# Computed volume per atom, density and formation energy of crystals that contain tin

We calculate the volume per atom, density and formation energy of 13 crystals that contain tin with MACE-MPA-0, using MACE 0.3.16, and collect the results in the table below. We compute the mean atomic mass from the formula rather than from the simulations.

| crystal | structure | volume per atom (Å³) | density (g/cm³) | formation energy (eV/atom) | mean atomic mass (u) |
|---|---|---|---|---|---|
| Zn4Ge3SnO12 | Cm | 15.4 | 4.3 | -1.647 | 39.5 |
| GeSnO4 | P-4m2 | 11.1 | 6.4 | -1.542 | 42.6 |
| Sr2TiSnO6 | Amm2 | 13.2 | 5.5 | -2.810 | 43.8 |
| SnO2 | I-4 | 24.5 | 3.4 | -1.476 | 50.2 |
| SrSnO3 | P6_3mc | 17.3 | 4.9 | -2.165 | 50.9 |
| SrSnO3 | cubic perovskite | 13.9 | 6.1 | -2.339 | 50.9 |
| Hf3SnO8 | Pmm2 | 11.4 | 9.5 | -3.169 | 65.2 |
| SiSn4C3 | P3m1 | 18.1 | 6.2 | 1.026 | 67.4 |
| YMn6GeSn5 | P-6m2 | 17.8 | 7.8 | -0.181 | 83.4 |
| TiSn3Te4S4 | C2/m | 28.5 | 5.1 | -0.434 | 86.9 |
| Ta4GeSnC4 | Imm2 | 16.3 | 9.8 | 0.293 | 96.3 |
| Ge5Sn4Pb | R3m | 29.9 | 5.8 | 0.100 | 104.5 |
| LaGeSn | I-4m2 | 27.6 | 6.6 | -0.594 | 110.1 |

The formation energy is highest for SiSn4C3, at 1.026 eV/atom, and lowest for Hf3SnO8, at -3.169 eV/atom. Sorting by volume per atom, we find that the formation energy mostly rises along with it. SnO2 departs from this tendency. Its volume per atom is larger than that of Ta4GeSnC4 (24.5 Å³ against 16.3 Å³), but its formation energy is lower (-1.476 eV/atom against 0.293 eV/atom).